For 8 crystals of four elements, we calculated the band gap, effective hole mass and effective electron mass using PBEsol as implemented in VASP, and the results are collected here. Unlike the other columns, the mean atomic mass follows from the composition.

```
crystal,structure,mean atomic mass (u),band gap (eV),hole mass (mₑ),electron mass (mₑ)
YSc2Al2N5,I4mm,30.3,0.4,0.41,0.2
SrAl2SnO6,I-42m,35.6,0.9,1.15,0.3
Si4Ge3SnC8,R3m,34.1,1.2,0.46,0.3
LaTaS2O2,R-3m,69.3,0.4,0.77,0.4
ScAl2GaS6,R3,36.1,1.4,0.92,0.5
MgScTe2I,I-4m2,90.3,0.8,0.92,0.6
La3AgSiS7,P6_3,64.8,1.8,1.17,1.0
TaVP2O10,Amm2,32.4,1.9,1.29,2.3
```

SrAl2SnO6 and La3AgSiS7 have nearly the same effective hole mass (1.15 mₑ and 1.17 mₑ) but clearly different band gaps (0.9 eV and 1.8 eV). As a general tendency, the band gap is larger in crystals whose effective hole mass is larger. An exception appears for MgScTe2I and Si4Ge3SnC8, where MgScTe2I has the larger effective hole mass (0.92 mₑ against 0.46 mₑ) but a smaller band gap (0.8 eV against 1.2 eV).